## Crystals of two elements and their calculated mean nearest-neighbour distance, density, Poisson's ratio and density of states near the Fermi level

The table below lists the mean nearest-neighbour distance, density, Poisson's ratio and density of states near the Fermi level of 8 crystals of two elements, which we calculate with WC in SIESTA 5.4.2.

```
crystal  structure  mean nearest-neighbour distance (Å)  density (g/cm³)  Poisson's ratio  DOS within 0.2 eV of the Fermi level (states/eV per atom)
MgAl3         Cmmm                                2.923             2.47            0.278                                                        0.4
FeRh     CsCl type                                2.579             9.98            0.327                                                        1.0
LiPd          R-3m                                2.614             6.94            0.331                                                        0.3
CdO      rock salt                                2.353             8.18            0.338                                                        0.2
MgPd        P4/mmm                                2.736             6.92            0.343                                                        0.3
Al3Ga         Cmmm                                2.834             3.81            0.367                                                        0.4
CuPd     CsCl type                                2.564            10.88            0.376                                                        0.9
Al3Sn         Cmmm                                2.987             4.27            0.425                                                        0.5
```

We find no clear connection between the density of states near the Fermi level and the density of these crystals. The density of states near the Fermi level is highest for FeRh, at 1.0 states/eV per atom, and lowest for CdO, at 0.2 states/eV per atom.